## Calculated longitudinal speed of sound, density and Debye temperature for crystals that contain silicon

This brief covers 13 crystals that contain silicon. For each, it gives longitudinal speed of sound, density and Debye temperature. The values come from PET-OMat-S calculations run in UPET 0.3.1.

| crystal | longitudinal speed of sound (km/s) | density (g/cm³) | elastic Debye temperature (K) |
|---|---|---|---|
| Si14GeSn (P-4m2) | 7.36 | 2.84 | 523 |
| Si12Sn3C (P3m1) | 6.30 | 3.46 | 429 |
| Si4GePb2C5 (Cm) | 6.24 | 6.34 | 504 |
| Li18Si5Ge3 (P3m1) | 6.06 | 2.04 | 493 |
| Ni3IrSi4 (Pm) | 5.95 | 7.77 | 439 |
| WSiGe (I4mm) | 5.88 | 10.85 | 483 |
| Hf2SiC3 (Cm) | 5.81 | 9.52 | 469 |
| NiPtSi2 (Pmn2_1) | 5.23 | 9.31 | 365 |
| HfNbSiGe (P2_1/m) | 5.19 | 9.07 | 364 |
| Pd4Si3Ge (Cmc2_1) | 5.04 | 7.82 | 331 |
| Si5Ge6Pb (P3m1) | 4.90 | 4.61 | 325 |
| Si5Ge5Pb2 (P3m1) | 4.40 | 5.07 | 282 |
| SiGe2SnS8 (C2) | 3.45 | 2.95 | 237 |

- The longitudinal speed of sound and the Debye temperature tend to rise together. Crystals with a higher longitudinal speed of sound mostly have a higher Debye temperature.
- Si12Sn3C and WSiGe form an exception. Si12Sn3C has a higher longitudinal speed of sound (6.30 km/s against 5.88 km/s). Its Debye temperature is lower all the same (429 K against 483 K).
- At the top of the longitudinal speed of sound range is Si14GeSn, with 7.36 km/s. At the bottom is SiGe2SnS8, with 3.45 km/s.